# The lattice parameter c, mean nearest-neighbour distance, estimated Vickers hardness and longitudinal speed of sound of crystals with the wurtzite structure

This table collects calculated values of lattice parameter c, mean nearest-neighbour distance, estimated Vickers hardness and longitudinal speed of sound for 7 crystals with the wurtzite structure. The calculations used CHGNet 0.3.0 as implemented in the chgnet package.

```
crystal   c (Å)  mean nearest-neighbour distance (Å)  estimated Vickers hardness (GPa)  longitudinal speed of sound (km/s)
AlN      5.0094                                1.903                                11                                9.83
BP       5.2279                                1.964                                 4                                7.96
GaN      5.2068                                1.965                                10                                7.30
InN      5.7980                                2.187                                 4                                4.48
GaAs     6.7354                                2.472                                 1                                2.56
InAs     7.2462                                2.682                                 1                                2.73
AlSb     7.2809                                2.690                                 1                                3.78
```

At 2.690 Å, the mean nearest-neighbour distance of AlSb is the largest in the table. At the other end stands AlN, with 1.903 Å. On the whole, the crystals with the larger mean nearest-neighbour distance are also those with the larger lattice parameter c. The tendency does not hold for GaN and BP. Although the mean nearest-neighbour distance is larger for GaN, at 1.965 Å compared with 1.964 Å, its lattice parameter c of 5.2068 Å is smaller than the 5.2279 Å of BP. The mean nearest-neighbour distance climbs steadily in the series AlN 1.903 Å, GaN 1.965 Å, InN 2.187 Å, in which one element descends its group.